Using the unnamed code with PBE, we computed volume per atom and density for 11 crystals that contain lead. The values follow. The mean atomic mass is taken from the formula rather than computed.

| crystal | structure | volume per atom (Å³) | mean atomic mass (u) | density (g/cm³) |
|---|---|---|---|---|
| Ti2NbPbO6 | P4/mmm | 11.948 | 49 | 6.84 |
| Si3SnPbC3 | P3m1 | 16.447 | 56 | 5.63 |
| Ti2Pb2N3F3 | Pmmm | 13.467 | 61 | 7.51 |
| MgCdSn2PbS5 | Fmm2 | 23.563 | 74 | 5.23 |
| Ba3TaPb2O9 | P4/mmm | 16.150 | 77 | 7.89 |
| Na4MgInPb2 | P-6m2 | 30.606 | 81 | 4.38 |
| LaTaPb2O6 | Amm2 | 18.652 | 83 | 7.39 |
| Na8InHg3Pb4 | P-6m2 | 30.462 | 108 | 5.89 |
| Ge2SnPb | R3m | 31.733 | 118 | 6.16 |
| ZrAg2PbTe4 | Cmm2 | 37.008 | 128 | 5.75 |
| CdPbTe2 | P-4m2 | 42.461 | 144 | 5.62 |

Crystals whose mean atomic mass is higher tend to have a larger volume per atom as well. This does not hold for Ti2Pb2N3F3 and Si3SnPbC3. Although Ti2Pb2N3F3 has the higher mean atomic mass (61 u against 56 u), its volume per atom of 13.467 Å³ is smaller than the 16.447 Å³ of Si3SnPbC3. Averaged over the 3 crystals that contain oxygen, the volume per atom is 15.583 Å³. For the rest it is 28.218 Å³.